# Crystals of space group P-4m2: lattice parameter a, density and maximum atomic spin moment

The lattice parameter a, density and maximum atomic spin moment of 8 crystals of space group P-4m2 follow. They were calculated with SIESTA 5.4.2, using PBE. The mean atomic mass is taken directly from the formula. Volumes from PBE tend to be slightly too large. So the densities are slightly too low.

```
crystal    a (Å)  density (g/cm³)  mean atomic mass (u)  max. spin moment of an atom (μB)
Mn3IrO      3.89            9.973                  74.6                               3.6
Fe2Co3Pt3   3.75           13.744                 109.2                               3.1
Fe2Co3Ni3   3.56            8.713                  58.1                               2.8
Fe2Co3Pd3   3.76            9.686                  76.0                               3.1
Mn3IrN      3.89           10.541                  74.2                               2.8
HfVS4       4.26            5.257                  59.6                               1.6
Mn3IrC      3.85           10.585                  73.8                               2.4
MnHgS2      4.15            5.576                  79.9                               4.5
```

The largest maximum atomic spin moment belongs to MnHgS2, at 4.5 μB. The smallest maximum atomic spin moment belongs to HfVS4, at 1.6 μB. There is a positive tendency. Where the mean atomic mass is higher, the maximum atomic spin moment is mostly larger too. Not every pair fits. For Fe2Co3Pt3 the mean atomic mass is 109.2 u and the maximum atomic spin moment is 3.1 μB. For Mn3IrO they are 74.6 u and 3.6 μB. The maximum atomic spin moment of Fe2Co3Pt3 is smaller, although its mean atomic mass is higher. Mn3IrO and Mn3IrC have nearly the same mean atomic mass: 74.6 u and 73.8 u. Their maximum atomic spin moment differs clearly: 3.6 μB and 2.4 μB.